**Table of volumes per atom for crystals of space group Cmmm that contain oxygen**

Using GPAW 26.7.0 with PBEsol, volumes per atom were calculated for 7 crystals of space group Cmmm that contain oxygen. The table gives the results. No calculation lies behind the mean atomic mass. It is fixed by the composition in the formula.

| crystal | mean atomic mass (u) | volume per atom (Å³) |
|---|---|---|
| TiCO4 | 20.6 | 8.1 |
| NbIr2RuO8 | 58.9 | 10.8 |
| Hf3TiO8 | 59.3 | 10.3 |
| MgPt3O6 | 70.6 | 11.1 |
| CaPt3O6 | 72.1 | 11.8 |
| SrPt3O6 | 76.9 | 12.2 |
| BaPt3O6 | 81.9 | 12.9 |

In general, volume per atom and mean atomic mass go up together here, with a few departures. Compare NbIr2RuO8 with Hf3TiO8. The volume per atom of NbIr2RuO8 is 10.8 Å³, that of Hf3TiO8 10.3 Å³, and yet the mean atomic mass of NbIr2RuO8 (58.9 u) is lower than that of Hf3TiO8 (59.3 u). Averaged over the 4 crystals that contain platinum, the volume per atom is 12.0 Å³, against 9.7 Å³ for the rest.